## Computed values: shear modulus and elastic constant C33 of crystals of space group P3m1

The table covers 8 crystals of space group P3m1. Its columns give the shear modulus and elastic constant C33, computed with PET-OMat-S in UPET.

| crystal | shear modulus (GPa) | C33 (GPa) |
|---|---|---|
| ZrSiGe2 | 18.1 | 181.83 |
| Ta3Nb5P8 | 119.5 | 438.55 |
| Si3Sn2C | 40.7 | 160.01 |
| MnPdBiSb | 25.0 | 107.50 |
| Co2RhRu | 113.1 | 380.29 |
| Al3Sb2P | 29.9 | 116.61 |
| Cr2Mo2CN3 | 205.6 | 736.98 |
| Mg5HgS6 | 18.3 | 81.04 |

The highest shear modulus belongs to Cr2Mo2CN3, with 205.6 GPa. The lowest shear modulus belongs to ZrSiGe2, with 18.1 GPa. Here shear modulus and elastic constant C33 mostly rise together. A higher shear modulus usually comes with a higher elastic constant C33. MnPdBiSb and ZrSiGe2 break the pattern. With 25.0 GPa against 18.1 GPa, MnPdBiSb has the higher shear modulus. Its elastic constant C33 of 107.50 GPa is lower than the 181.83 GPa of ZrSiGe2.